**Films that contain nitrogen: minimum direct gap, ionisation energy and electron affinity**

The values in the table are not measured but calculated: minimum direct gap, ionisation energy and electron affinity for 13 films that contain nitrogen, obtained with LDA in VASP. These calculations start from structures that had already been relaxed with PBEsol.

```
crystal           crystal structure    film  minimum direct gap (eV)  ionisation energy (eV)  electron affinity (eV)
AlNO4(100)                     P2_1   3.9 Å                      5.1                     8.2                   3.187
AlN(10-10)                 wurtzite   8.1 Å                      2.7                     5.9                   3.365
ScAlN2(11-20)                  P3m1  10.0 Å                      2.3                     4.6                   2.380
GaAlN2(11-20)                  P3m1   7.9 Å                      2.1                     6.0                   3.885
ScGaN2(11-20)                  P3m1   6.7 Å                      2.0                     4.8                   2.791
GaN(10-10)                 wurtzite  11.0 Å                      1.6                     6.0                   4.419
Al3InN4(010)                     Cm   8.0 Å                      1.6                     5.7                   4.152
ScAl2InN4(11-20)               P3m1   8.3 Å                      1.4                     5.1                   3.683
Si2GeN4(010)                 P2_1/m   7.4 Å                      1.0                     6.1                   5.097
Sc2InN3(110)                 I4/mmm   4.5 Å                      1.0                     4.3                   3.324
GaInN2(11-20)                  P3m1  10.1 Å                      0.7                     5.7                   4.997
ZnGeN2(11-20)                   R3m   8.0 Å                      0.5                     5.8                   5.331
Sn3N4(0001)                  P6_3/m   6.9 Å                      0.2                     5.5                   5.324
```

In this set, no crystal has a minimum direct gap above that of AlNO4(100) (5.1 eV), and none has one below that of Sn3N4(0001) (0.2 eV). On the whole, the minimum direct gap decreases as the electron affinity increases. A case that runs against it is AlN(10-10), whose electron affinity of 3.365 eV exceeds the 2.791 eV of ScGaN2(11-20), while its minimum direct gap of 2.7 eV is larger than the value for ScGaN2(11-20), 2.0 eV.